### Band gap, ionisation energy and electron affinity of films that contain gallium

The table lists band gap, ionisation energy and electron affinity for 18 films that contain gallium, calculated with HSE06@PBE in GPAW. Structural relaxation was done beforehand, with PBEsol.

```
crystal	crystal structure	film	band gap (eV)	ionisation energy (eV)	electron affinity (eV)
Ga2O3(0001)	R-3c	6.7 Å	4.871	8.50	3.6
Al2GaP3(11-20)	P3m1	3.9 Å	2.886	6.36	3.5
GaAlP2(100)	Pmn2_1	3.8 Å	2.885	6.40	3.5
ZnGaPS(11-20)	R3m	7.6 Å	2.850	6.28	3.4
AgGaS2(110)	I-42d	10.0 Å	2.802	6.77	4.0
Al2GaInN4(010)	Cm	6.4 Å	2.758	6.46	3.7
AlGa2AsP2(11-20)	P3m1	3.9 Å	2.571	6.03	3.5
AlGa2InS6(010)	Cm	3.7 Å	2.465	6.39	3.9
GaInS3(11-20)	R3c	12.7 Å	2.438	7.29	4.9
Ga3As2P(100)	Imm2	3.9 Å	2.322	5.74	3.4
Ga2In2SbAsP2(11-20)	–	8 Å, Sb at the surface	1.862	5.33	3.5
AlGa4As5(100)	Imm2	8.1 Å	1.636	5.41	3.8
Ga2In2Sb3P(11-20)	–	9 Å, P at the surface	1.571	5.24	3.7
Ga4SbAsP2(010)	Cm	8.0 Å	1.565	5.36	3.8
GaInN2(010)	–	12 Å, In at the surface	1.428	5.86	4.4
GaSb(11-20)	wurtzite	12.9 Å	1.138	4.84	3.7
Ga2SbAs(110)	–	8 Å, Sb at the surface	1.086	4.72	3.6
Ga2AsP(100)	Pmn2_1	5.9 Å	0.857	5.56	4.7
```

- No crystal here exceeds the band gap of Ga2O3(0001), which is 4.871 eV, and none falls below that of Ga2AsP(100), which is 0.857 eV.
- Crystals with a larger band gap mostly have a higher ionisation energy as well.
- Al2GaP3(11-20) and GaInS3(11-20) go against this. The band gap is 2.886 eV for Al2GaP3(11-20) and 2.438 eV for GaInS3(11-20), while the ionisation energy is 6.36 eV for Al2GaP3(11-20) and 7.29 eV for GaInS3(11-20), so Al2GaP3(11-20) has the lower ionisation energy despite its larger band gap.
- Of the crystals in the table, 5 contain antimony. Their mean band gap is 1.444 eV, and that of the others is 2.521 eV.